For 10 crystals of space group Amm2 we have calculated the quasiparticle mass enhancement and Sommerfeld coefficient with PBEsol+DMFT, and the runs were done in w2dynamics 1.1.5 on the bands of Quantum ESPRESSO 7.5. The results are tabulated below. The crystal structures had been relaxed beforehand with r2SCAN. DMFT describes the paramagnet at 600 K.

| crystal | mass enhancement | Sommerfeld coefficient γ (mJ/(K²·mol of atoms)) |
|---|---|---|
| VWSi2Ge2 | 1.18 | 0.94 |
| Cr3Rh5 | 2.35 | 7.32 |
| Hf2TiTaN2 | 1.05 | 0.93 |
| V3CN2 | 1.21 | 0.77 |
| Mo2SiGe3 | 1.06 | 0.25 |
| ZrHfTiAlN | 1.08 | 1.39 |
| Ti2Pd3MoGe3 | 1.25 | 2.28 |
| TiTa2N3 | 1.11 | 1.33 |
| Ti3Ag5 | 1.93 | 8.79 |
| TiTaAl4 | 1.07 | 1.03 |

Taken across the table, the crystals with the larger quasiparticle mass enhancement mostly show the larger Sommerfeld coefficient too. V3CN2 goes against this: its quasiparticle mass enhancement is larger than that of ZrHfTiAlN (1.21 against 1.08), yet its Sommerfeld coefficient is smaller (0.77 mJ/(K²·mol of atoms) against 1.39 mJ/(K²·mol of atoms)). Of the crystals listed, Cr3Rh5 has the largest quasiparticle mass enhancement, at 2.35, whilst Hf2TiTaN2 has the smallest, at 1.05.